I ran PBEsol calculations in the unnamed plane-wave code for 14 crystals that contain rhenium, and the table gives their density, mean nearest-neighbour distance and formation energy.

| crystal | structure | density (g/cm³) | mean nearest-neighbour distance (Å) | formation energy (eV/atom) |
|---|---|---|---|---|
| Sr2MgReS6 | I4/m | 4.582 | 2.48 | -1.122 |
| Sr2VReS6 | Fm-3m | 5.001 | 2.51 | -1.033 |
| ReWS6 | P4/m | 5.759 | 2.22 | -0.244 |
| Sr5Re5Si6 | Cm | 6.742 | 2.59 | 0.109 |
| ReO3 | ReO3 type | 7.394 | 1.87 | -1.725 |
| LiAuRe2O8 | I-4 | 7.412 | 1.84 | -1.397 |
| CuAuRe2O8 | I-4 | 8.060 | 1.83 | -1.089 |
| ReTeS | F-43m | 9.116 | 2.48 | -0.433 |
| Mn3Cd2Re3Ge4 | Cmmm | 10.187 | 2.55 | 0.232 |
| HfCdFe2Re2 | Pm | 14.300 | 2.62 | 0.011 |
| ZrRe2 | P6_3/mmc | 15.029 | 2.74 | -0.349 |
| Re2Si | P6_3/mmc | 16.051 | 2.52 | 0.227 |
| Re3Sn | Pm-3n | 17.750 | 2.59 | 0.674 |
| Re3P | I-42m | 17.770 | 2.41 | -0.093 |

The formation energy and the mean nearest-neighbour distance tend to move together in this set: crystals with a higher formation energy usually have a larger mean nearest-neighbour distance. An exception to this is Re2Si. Its formation energy (0.227 eV/atom) is higher than that of ZrRe2 (-0.349 eV/atom), yet its mean nearest-neighbour distance (2.52 Å) is smaller than the 2.74 Å of ZrRe2. The mean nearest-neighbour distance is largest for ZrRe2 (2.74 Å) and smallest for CuAuRe2O8 (1.83 Å).